Films that contain phosphorus: electron affinity, ionisation energy and band gap

Using GPAW at the HSE06@PBE level, we obtain the electron affinity, ionisation energy and band gap for 15 films that contain phosphorus. The table below summarizes them. All structures enter these calculations after a prior relaxation with PBEsol.

```
crystal           crystal structure    film  electron affinity (eV)  ionisation energy (eV)  band gap (eV)
Mg3P2(11-20)                  P-3m1  10.3 Å                    3.26                    4.77          1.510
Al2GaAs2P(11-20)               P3m1   4.0 Å                    3.42                    6.02          2.605
AlGaPN(010)                      Cm   7.0 Å                    3.53                    5.34          1.809
GaIn2P3(010)                   Imm2  12.1 Å                    3.61                    5.48          1.872
Ga4InAs2P3(010)                  Cm   7.9 Å                    3.76                    5.55          1.796
AlGa2As2P(100)                I-4m2   7.9 Å                    3.84                    5.59          1.752
MgSiP2(110)                   I-42d   8.1 Å                    4.04                    5.86          1.825
BP(10-10)                  wurtzite  11.0 Å                    4.11                    5.38          1.272
Al5As4P(100)                    I-4  17.8 Å                    4.19                    4.98          0.794
Al2GaInP4(11-20)               P3m1   5.9 Å                    4.25                    6.09          1.844
Al3Ga2P4N(010)                   Cm   5.6 Å                    4.60                    6.08          1.479
Al2GaIn2P5(010)                  Cm   6.0 Å                    4.66                    5.91          1.255
Al2InAs2P(010)                   Cm   6.1 Å                    4.68                    5.72          1.037
Ga5As3P2(100)                  Imm2   5.9 Å                    4.70                    5.52          0.821
Al2GaP3(100)                   Imm2   5.8 Å                    4.94                    6.01          1.071
```

For the electron affinity, Al2GaP3(100) marks the upper end of the table at 4.94 eV, and Mg3P2(11-20) marks the lower end at 3.26 eV. The band gap and the electron affinity largely run against each other: where the band gap is larger, the electron affinity is usually smaller. One exception concerns Al2GaInP4(11-20) and Mg3P2(11-20): Al2GaInP4(11-20) has the larger band gap, 1.844 eV compared with 1.510 eV, but its electron affinity, 4.25 eV, is larger than the 3.26 eV of Mg3P2(11-20). A near match in band gap between AlGaPN(010) (1.809 eV) and Al2GaInP4(11-20) (1.844 eV) does not carry over to the electron affinity, which is 3.53 eV for the one and 4.25 eV for the other.